Table of minimum direct gaps for crystals that contain oxygen

For 18 crystals that contain oxygen we calculated minimum direct gaps with HSE03, using the unnamed code, and collected the results in the table. These calculations start from structures that had already been relaxed with PBEsol. Mean atomic masses are listed for reference. They follow from the formula alone.

| crystal | structure | minimum direct gap (eV) | mean atomic mass (u) |
|---|---|---|---|
| TiSnPb2O6 | Fm-3m | 3.965 | 67.70 |
| BaSrZrHfO6 | Pmmm | 4.799 | 59.07 |
| AlBiO3 | R-3 | 4.329 | 56.79 |
| Sr4TaRhO8 | C2/m | 2.594 | 54.45 |
| Sr2ZrHfO6 | P4/mmm | 5.117 | 54.09 |
| HfGeO4 | Cmmm | 3.141 | 52.52 |
| HgSO4 | Pmn2_1 | 3.505 | 49.44 |
| ScTaO4 | Cmmm | 3.917 | 48.32 |
| TiSeO | half-Heusler | 1.141 | 47.61 |
| K2TaNbO6 | Pm | 3.395 | 44.80 |
| Zr4SO7 | Pmm2 | 2.565 | 42.41 |
| ZrO2 | P2_1/c | 5.011 | 41.07 |
| ZrO2 | I4/m | 5.626 | 41.07 |
| ZrSiGe2O8 | Cmm2 | 3.860 | 32.71 |
| Na2GaCoO4 | C2/m | 4.145 | 29.83 |
| TiO2 | P3_121 | 4.913 | 26.62 |
| LiCoO2 | R-3m | 3.991 | 24.47 |
| TiSiO4 | Cmmm | 2.431 | 23.32 |

ZrO2 (I4/m) tops the table in minimum direct gap with 5.626 eV, while TiSeO comes last with 1.141 eV. In this table, the mean atomic mass and the minimum direct gap are not related in any clear way. Of the crystals in the table, 6 contain zirconium. Their mean minimum direct gap is 4.496 eV, and that of the others is 3.456 eV. For Sr4TaRhO8 and Sr2ZrHfO6 the mean atomic mass is almost the same, 54.45 u and 54.09 u, but the minimum direct gaps differ clearly, at 2.594 eV and 5.117 eV. Whether all of these crystals can be made is not something these calculations tell us, and some are known only on paper.